We ran SevenNet-l3i5 calculations in SevenNet 0.13.0 for 8 crystals that contain thorium. The table shows the resulting minimum optical phonon frequency, transverse speed of sound and elastic constant C12.

<table>
<tr><th>crystal</th><th>structure</th><th>min. optical phonon at Γ (cm⁻¹)</th><th>transverse speed of sound (km/s)</th><th>C12 (GPa)</th></tr>
<tr><td>ThNi2P2</td><td>P4/nmm</td><td>67</td><td>2.524</td><td>132</td></tr>
<tr><td>ThNiSn</td><td>half-Heusler</td><td>120</td><td>1.897</td><td>77</td></tr>
<tr><td>ThPdSn</td><td>half-Heusler</td><td>93</td><td>1.645</td><td>67</td></tr>
<tr><td>ThPtSn</td><td>half-Heusler</td><td>96</td><td>1.471</td><td>78</td></tr>
<tr><td>Th5Sb3</td><td>P6_3/mcm</td><td>40</td><td>1.421</td><td>71</td></tr>
<tr><td>Th3Pb2</td><td>P4/mbm</td><td>32</td><td>1.358</td><td>61</td></tr>
<tr><td>Th5Sn3</td><td>P6_3/mcm</td><td>39</td><td>1.328</td><td>63</td></tr>
<tr><td>ThBiSe</td><td>P4/nmm</td><td>37</td><td>1.313</td><td>83</td></tr>
</table>

As a rule, a higher minimum optical phonon frequency comes with a higher transverse speed of sound. There may be exceptions. Take ThPtSn and ThNi2P2. The minimum optical phonon frequency of ThPtSn is higher (96 cm⁻¹ vs. 67 cm⁻¹), but its transverse speed of sound is lower (1.471 km/s vs. 2.524 km/s). This goes against the trend.

In the series ThNiSn 1.897 km/s, ThPdSn 1.645 km/s, ThPtSn 1.471 km/s, one element is replaced by the next one down its group. Each time, the transverse speed of sound decreases. The transverse speed of sound spans from 1.313 km/s for ThBiSe to 2.524 km/s for ThNi2P2.